## Computed effective hole mass, band gap and effective electron mass for crystals of four elements

We calculated the effective hole mass, band gap and effective electron mass of 6 crystals of four elements with WC, running the calculations in SIESTA. The table gathers the results. Before these calculations, the crystal structures had been relaxed with a different method, PBEsol. The mean atomic mass in the table is not a result of the calculations. It follows directly from the chemical formula. We cannot tell from these calculations whether all of the crystals can be made. Some of them exist only on paper.

```
crystal	structure	hole mass (mₑ)	band gap (eV)	electron mass (mₑ)	mean atomic mass (u)
HfSiGe2O8	Immm	1.6	2.13	0.306	40.0
AlCuTeS	I2_12_12_1	0.3	0.83	0.211	62.5
ZrHfPb2O6	I4mm	0.6	2.12	0.316	78.0
Al3GaIn2P6	P31m	0.3	1.44	0.323	47.2
Si2CSO	Cc	1.3	2.56	0.620	23.2
BaSrZr2O6	Amm2	1.3	3.17	0.516	50.3
```

Start by finding the ends of the range. Si2CSO has the largest effective electron mass in the table, 0.620 mₑ, and AlCuTeS has the smallest effective electron mass, 0.211 mₑ. A crystal with a larger band gap will, more often than not, also have a larger effective electron mass. HfSiGe2O8 and Al3GaIn2P6 run against this tendency. HfSiGe2O8 has the larger band gap of the two (2.13 eV and 1.44 eV), while its effective electron mass is smaller (0.306 mₑ and 0.323 mₑ).